For 20 point defects in crystals that contain cobalt, the table shows change in volume per atom, distance to the site's neighbours and substitution energy. These are results of PET-OMat-S calculations run in UPET.

```
crystal     crystal structure                                                               defect  change in volume (%)  mean distance to neighbours (Å)  substitution energy (eV)
CoMoSi           half-Heusler                                            V-doped, cell of 24 atoms                 -0.94                           2.3683                      -1.2
FeCoNi                   I4mm                                           Al-doped, cell of 27 atoms                  0.27                           2.5386                      -1.0
TaNbAlCo                F-43m                                            W-doped, cell of 32 atoms                 -0.40                           2.6694                      -0.1
FeCo                CsCl type                                           Mn-doped, cell of 32 atoms                  0.32                           2.4835                      -0.1
CoRh                     R-3m                                           Cu-doped, cell of 32 atoms                  0.16                           2.6545                       0.1
Al3CoNiPt                C2/m                                           Ir-doped, cell of 24 atoms                 -0.61                           2.7339                       0.1
Ti3Al5Co4                  Pm                                           Hf-doped, cell of 24 atoms                  1.73                           2.7616                       0.1
TiAlCoAg                 P4mm  Hf-doped, −3.6% biaxial strain in the (001) plane, cell of 32 atoms                  0.65                           2.8391                       0.3
MnCoTe           half-Heusler                                           Fe-doped, cell of 24 atoms                 -0.28                           2.5357                       0.4
TaCo3              Cu3Au type                                           Cu-doped, cell of 32 atoms                  0.49                           2.5937                       0.4
CoSi2                  I4/mmm  Ni-doped, −0.8% biaxial strain in the (001) plane, cell of 24 atoms                  0.11                           2.3131                       0.7
Al4CoAg                  R-3m                                           Ga-doped, cell of 24 atoms                  2.33                           2.6291                       0.8
CoGe                    P2_13                                           In-doped, cell of 32 atoms                  1.73                           2.7492                       1.0
Ti3CoCuRu                P4mm                                            W-doped, cell of 24 atoms                  0.09                           2.8094                       1.5
VCo2Sn                Heusler                                           Pb-doped, cell of 32 atoms                  0.76                           2.6532                       1.5
CoNiSi4                P4/mmm    In-doped, −1% biaxial strain in the (001) plane, cell of 24 atoms                  3.03                           2.4663                       1.7
CoNi2RuSi8             P4/mmm                                           Al-doped, cell of 24 atoms                  3.48                           2.5830                       2.0
Co4Si3Ge                   R3                                           Zn-doped, cell of 32 atoms                  1.88                           2.6234                       2.2
CoSi                    P2_13                                           Au-doped, cell of 32 atoms                  2.52                           2.6344                       2.7
CoNi3Si8                Pm-3m                                           Zn-doped, cell of 24 atoms                  3.29                           2.4641                       3.0
```

Of the crystals listed, Hf-doped TiAlCoAg has the largest distance to the site's neighbours (2.8391 Å). The smallest belongs to Ni-doped CoSi2 (2.3131 Å). The distance to the site's neighbours and the change in volume per atom show no obvious connection here. All defects are taken as neutral, with energies referred to the pure elements as the source and sink of atoms.